## Calculated volume per atom and bulk modulus of crystals that contain oxygen

The table below lists the volume per atom and bulk modulus of 11 crystals that contain oxygen. All values were calculated with SevenNet-0 in SevenNet.

| crystal | structure | volume per atom (Å³) | bulk modulus (GPa) |
|---|---|---|---|
| LaScAl2O6 | P-3m1 | 12.05 | 158 |
| SiO2 | C2/m | 8.52 | 222 |
| Li3AlGa2SO5 | P1 | 10.15 | 108 |
| MgZn5O6 | Cm | 12.38 | 131 |
| KLaC2O6 | Pmn2_1 | 14.33 | 41 |
| Si2Sb3AsO14 | P3 | 14.76 | 51 |
| ZnGa4CdO8 | F-43m | 11.39 | 164 |
| Mg3CoSi2O8 | Pmc2_1 | 10.76 | 113 |
| HfTiSiGeO8 | Imm2 | 10.26 | 221 |
| ScAlGaInO6 | Cm | 12.09 | 139 |
| HfTiPb2O6 | P4mm | 13.88 | 100 |

In most cases, a larger volume per atom was accompanied by a lower bulk modulus. This did not hold for LaScAl2O6 and Li3AlGa2SO5. The volume per atom of LaScAl2O6, 12.05 Å³, exceeded that of Li3AlGa2SO5, 10.15 Å³, but the bulk modulus of LaScAl2O6 was higher, at 158 GPa against 108 GPa. Another exception involved ScAlGaInO6 and Mg3CoSi2O8. Although ScAlGaInO6 had the larger volume per atom, at 12.09 Å³ against 10.76 Å³ for Mg3CoSi2O8, its bulk modulus of 139 GPa was higher than the 113 GPa found for Mg3CoSi2O8.